Crystals of space group I-42m: band gaps

Using VASP with mBJ, the band gaps were calculated for 12 crystals of space group I-42m. The table shows the results. Before these calculations, the structures had been relaxed with another method, PBE. The mean atomic mass follows from the chemical formula alone and did not need any calculation.

\begin{tabular}{lrr}
\hline
crystal & band gap (eV) & mean atomic mass (u) \\
\hline
LuYIn2O6 & 3.7 & 58.95 \\
In4As3P & 0.6 & 89.38 \\
Ga4As3P & 1.6 & 66.83 \\
SrTi2PbO6 & 2.6 & 48.65 \\
YTiAl2O6 & 1.7 & 28.67 \\
FeCu2GeS4 & 0.7 & 47.98 \\
LaAl2BiO6 & 3.5 & 49.78 \\
TiAl2PbO6 & 1.3 & 40.50 \\
Al4As3P & 2.1 & 45.46 \\
AlGaIn2N4 & 1.7 & 47.80 \\
NaLaSn2O6 & 3.3 & 49.53 \\
BaSrHf2O6 & 5.3 & 67.79 \\
\hline
\end{tabular}

Of all the crystals listed, BaSrHf2O6 has the largest band gap (5.3 eV) and In4As3P the smallest (0.6 eV). In this table, no clear link between the mean atomic mass and the band gap can be seen. For the 7 crystals that contain oxygen, the band gap averages 3.1 eV. The other crystals average 1.3 eV.